**Maximum gap near the Fermi level, distance to the site's neighbours and change in volume per atom of point defects in crystals that contain magnesium**

The table lists 6 point defects in crystals that contain magnesium with their maximum gap near the Fermi level, distance to the site's neighbours and change in volume per atom. All values were calculated with r2SCAN in GPAW.

```
crystal     crystal structure                      defect  max. gap near the Fermi level (eV)  mean distance to neighbours (Å)  change in volume (%)
Mg7ZnO8                  Cmmm                    14.3% Au                                 0.6                           2.2746                 6.788
MgGa2SnAs4              I-42m  Tl-doped, cell of 32 atoms                                 0.7                           2.6732                 1.753
Mg3HgSe2S2               P3m1                      25% As                                 0.8                           2.6235                −0.047
MgCd3Se2S2               Cmm2  In-doped, cell of 32 atoms                                 1.5                           2.6058                 1.725
MgCr2O4              I4_1/amd  Bi-doped, cell of 28 atoms                                 1.8                           2.1831                 5.718
KMgF3        cubic perovskite  Cs-doped, cell of 35 atoms                                 8.3                           2.9124                 2.594
```

Sorting by distance to the site's neighbours does not sort by maximum gap near the Fermi level. In this set they seem unrelated. The largest maximum gap near the Fermi level belongs to Cs-doped KMgF3, with 8.3 eV. The smallest maximum gap near the Fermi level belongs to Mg7ZnO8 with 14.3% Au, with 0.6 eV.